**On the ionisation energy, electron affinity, mean nearest-neighbour distance and band gap of sheets that contain selenium**

For 6 sheets that contain selenium, the ionisation energy, electron affinity, mean nearest-neighbour distance and band gap were calculated with r2SCAN+D3(BJ)-ATM, using the unnamed code. The results are collected in the following table.

| crystal | form | ionisation energy (eV) | electron affinity (eV) | mean nearest-neighbour distance (Å) | band gap (eV) |
|---|---|---|---|---|---|
| GaSe | 2 layers | 5.72 | 3.7 | 2.445 | 2.064 |
| WSeS | single layer | 5.57 | 3.7 | 2.450 | 1.841 |
| WMoSe4 | 2 layers | 5.28 | 3.9 | 2.526 | 1.400 |
| ZrHf2Se6 | 4 layers | 5.90 | 5.1 | 2.672 | 0.803 |
| SnSe2 | single layer | 6.33 | 5.2 | 2.711 | 1.122 |
| Y2Te2Se | parallel, Te over Y | 6.14 | 4.9 | 2.975 | 1.236 |

Crystals with a larger electron affinity tended to have a higher ionisation energy as well. An exception was found in WMoSe4 and GaSe. Although the electron affinity was larger for WMoSe4 (3.9 eV) than for GaSe (3.7 eV), the ionisation energy of WMoSe4 was lower: 5.28 eV against 5.72 eV. Of all the crystals listed, SnSe2 had the highest ionisation energy and WMoSe4 the lowest.